**A table of density of states near the Fermi level and shear modulus for crystals of space group C2/m**

In this example, the unnamed code and PBEsol were used to calculate the density of states near the Fermi level and shear modulus for 10 crystals of space group C2/m, and the results are collected in the table below.

```
crystal	DOS within 0.2 eV of the Fermi level (states/eV per atom)	shear modulus (GPa)
SiGePb	0.140	28
Ni3Sn2Bi2	0.452	40
Al2NiRh	0.583	65
IrGe	0.354	91
Nb5V2	1.527	26
TaV2MoC4	0.454	209
HfTa2NbC4	0.298	220
Zr2Nb2ReW	0.626	70
Al3Cu	0.348	40
NiCuAg2Sn4	0.353	35
```

Next, look at shear modulus against density of states near the Fermi level. Here the values do not follow any clear pattern. Among these crystals, HfTa2NbC4 has the highest shear modulus (220 GPa). The lowest value, 26 GPa, is found for Nb5V2. Whether all of these crystals can be made is not something these calculations show. Some of them exist only on paper.